Here we compare 14 crystals of space group P-3m1 in terms of their density and volume per atom. The values were computed with PBE, using VASP. The mean atomic mass is included for reference. It comes from the formula, not from the calculations.

```
crystal   density (g/cm³)  volume per atom (Å³)  mean atomic mass (u)
MgCd5S6               5.3                  20.4                    65
Pd2PtSe6              7.7                  21.1                    98
Nb2As3                7.1                  19.1                    82
Sc4Mo                 4.1                  22.5                    55
In3PN2                7.0                  15.8                    67
Cu4Bi2S               8.7                  19.2                   101
Mg3TeSe2              4.4                  22.7                    60
Ga2GeO2               5.8                  13.9                    49
Al3Ni2                4.7                  13.9                    40
PdPtSe2              10.0                  19.1                   115
MgSbP                 3.9                  25.1                    59
HfSi2O6               6.7                   9.1                    37
Y2Si2F                4.4                  19.2                    51
Al4Ni                 3.7                  15.0                    33
```

The density is highest for PdPtSe2 (10.0 g/cm³) and lowest for Al4Ni (3.7 g/cm³). Crystals with a higher mean atomic mass mostly show a higher density too, even if a few do not follow this pattern.

One exception is MgSbP: its mean atomic mass of 59 u is higher than that of HfSi2O6 (37 u), but its density, 3.9 g/cm³, is lower than the 6.7 g/cm³ of HfSi2O6. The volume per atom explains the result. It is 25.1 Å³ for MgSbP and 9.1 Å³ for HfSi2O6, and this difference more than makes up for the heavier atoms of MgSbP, so MgSbP has the lower density. Averaged over the 3 crystals that contain magnesium, the density is 4.5 g/cm³, compared with 6.4 g/cm³ for the remaining ones.